# Values of maximum gap near the Fermi level and change in volume per atom in a set of point defects in crystals that contain aluminium

We calculated the maximum gap near the Fermi level and change in volume per atom of 7 point defects in crystals that contain aluminium with PBEsol, using VASP, and list them in the following table.

```
crystal     crystal structure                                             defect  max. gap near the Fermi level (eV)  change in volume (%)
ScAlO3                    R32                         Si-doped, cell of 40 atoms                                 4.2                −0.533
GaAlN2                 Pmn2_1                          P-doped, cell of 32 atoms                                 2.5                 4.293
MgAl2O4                   R3m                         Sn-doped, cell of 28 atoms                                 2.3                 5.051
Al2GaP3                  P3m1                         Sn-doped, cell of 24 atoms                                 1.4                 1.721
GaAl3N4                    Cm  16.7% Pb, +2.4% biaxial strain in the (001) plane                                 1.4                 4.462
Al4Ga2As5P                 Cm                         Si-doped, cell of 36 atoms                                 0.8                 0.000
Al4Ga4AsP7               P3m1                                           4.76% Ge                                 0.8                 0.530
```

Si-doped ScAlO3 sits at the bottom of the change in volume per atom range with −0.533 %, and Sn-doped MgAl2O4 at the top with 5.051 %. Knowing the maximum gap near the Fermi level of a crystal here says little about its change in volume per atom. The mean change in volume per atom is 0.750 % among the 3 crystals that contain phosphorus and 3.318 % among the rest.